### Crystals of space group Fm-3m, calculated density of states near the Fermi level, mean nearest-neighbour distance and density

Logged here are 6 crystals of space group Fm-3m with their density of states near the Fermi level, mean nearest-neighbour distance and density, computed at the r2SCAN level using the unnamed code.

```
crystal    DOS within 0.2 eV of the Fermi level (states/eV per atom)  mean nearest-neighbour distance (Å)  density (g/cm³)
Sc6Cr2CN                                                       0.432                                 2.44             3.62
Rb2WCl6                                                        1.253                                 2.63             3.80
LiOsGe2O6                                                      0.286                                 2.04             6.55
KNb2BiO6                                                       0.367                                 2.18             6.73
LiOsSn2O6                                                      0.297                                 2.07             7.42
LiOsPb2O6                                                      0.313                                 2.08             9.57
```

- Density of states near the Fermi level runs from 0.286 states/eV per atom for LiOsGe2O6 up to 1.253 states/eV per atom for Rb2WCl6.
- The ranking by density of states near the Fermi level and the ranking by mean nearest-neighbour distance are identical for every crystal in the table.
- Taking only the 3 crystals that contain osmium gives a mean density of states near the Fermi level of 0.299 states/eV per atom. The rest of the table gives 0.684 states/eV per atom.